This table lists elastic constant C11, birefringence, band gap and elastic constant C33 for 11 crystals of space group I-4m2 that contain oxygen, all calculated with PBEsol in VASP.

```
crystal     C11 (GPa)  birefringence, extraordinary less ordinary index  band gap (eV)  C33 (GPa)
SiGeSn2O8      341.12                                             0.054           1.64     424.69
SnSiO4         293.08                                             0.025           1.98     282.62
TiSiO4         392.99                                             0.067           2.13     310.11
Ti2SiGeO8      365.34                                             0.016           2.75     407.73
ZrSi2SnO8      379.25                                             0.037           2.81     449.59
LuNbSi2O8      410.08                                             0.087           2.84     481.96
ScNbGe2O8      349.78                                             0.129           3.17     447.38
Hf2SiSnO8      329.02                                             0.131           3.47     446.26
YTaGe2O8       356.44                                             0.144           3.65     452.09
ScTaSiGeO8     383.80                                             0.077           3.81     464.64
Zr2SiGeO8      377.21                                             0.078           4.68     447.02
```

There's a general trend here: the larger the band gap, the higher the birefringence, more or less. Ti2SiGeO8 and SiGeSn2O8 don't follow the trend. The band gap of Ti2SiGeO8 is 2.75 eV, that of SiGeSn2O8 1.64 eV, yet Ti2SiGeO8 has the lower birefringence: 0.016 against 0.054.

There's a further exception with ScNbGe2O8 and ScTaSiGeO8. The band gap of ScTaSiGeO8 (3.81 eV) is larger than that of ScNbGe2O8 (3.17 eV), and yet the birefringence of ScTaSiGeO8, 0.077, is lower than that of ScNbGe2O8, 0.129. The largest band gap in the table belongs to Zr2SiGeO8, at 4.68 eV, and the smallest to SiGeSn2O8, at 1.64 eV.

With PBEsol, calculated band gaps usually come out below the measured ones. Keep in mind that some of these crystals exist only on paper, and calculations of this kind can't say whether every one of them can be made.